### Fermi velocity and density of states near the Fermi level for a set of crystals of the CsCl type

The Fermi velocity and density of states near the Fermi level of 8 crystals of the CsCl type were calculated with FLEUR at the PBEsol level and are collected in the table. All structures were relaxed with r2SCAN before these calculations. The mean atomic mass follows from the formula alone and needs no calculation.

```json
[
  {"crystal": "CdAg", "mean atomic mass (u)": 110, "mean Fermi velocity (×10⁵ m/s)": 15.0, "DOS within 0.2 eV of the Fermi level (states/eV per atom)": 0.26},
  {"crystal": "LiBi", "mean atomic mass (u)": 108, "mean Fermi velocity (×10⁵ m/s)": 14.0, "DOS within 0.2 eV of the Fermi level (states/eV per atom)": 0.35},
  {"crystal": "AlPd", "mean atomic mass (u)": 67, "mean Fermi velocity (×10⁵ m/s)": 9.7, "DOS within 0.2 eV of the Fermi level (states/eV per atom)": 0.32},
  {"crystal": "InPd", "mean atomic mass (u)": 111, "mean Fermi velocity (×10⁵ m/s)": 9.7, "DOS within 0.2 eV of the Fermi level (states/eV per atom)": 0.36},
  {"crystal": "AlCu", "mean atomic mass (u)": 45, "mean Fermi velocity (×10⁵ m/s)": 8.9, "DOS within 0.2 eV of the Fermi level (states/eV per atom)": 0.32},
  {"crystal": "GaPd", "mean atomic mass (u)": 88, "mean Fermi velocity (×10⁵ m/s)": 8.9, "DOS within 0.2 eV of the Fermi level (states/eV per atom)": 0.33},
  {"crystal": "ScAg", "mean atomic mass (u)": 76, "mean Fermi velocity (×10⁵ m/s)": 4.3, "DOS within 0.2 eV of the Fermi level (states/eV per atom)": 0.86},
  {"crystal": "IrSi", "mean atomic mass (u)": 110, "mean Fermi velocity (×10⁵ m/s)": 3.2, "DOS within 0.2 eV of the Fermi level (states/eV per atom)": 1.16}
]
```

On the whole, the Fermi velocity is lower where the density of states near the Fermi level is higher. The tendency does not hold for LiBi against AlCu: the density of states near the Fermi level is higher for LiBi (0.35 states/eV per atom against 0.32 states/eV per atom), whereas its Fermi velocity is higher (14.0 ×10⁵ m/s against 8.9 ×10⁵ m/s). In AlPd 0.32 states/eV per atom, GaPd 0.33 states/eV per atom, InPd 0.36 states/eV per atom, where one element moves down its group, the density of states near the Fermi level goes up at every step. IrSi has the highest density of states near the Fermi level in the table (1.16 states/eV per atom), and CdAg the lowest density of states near the Fermi level (0.26 states/eV per atom).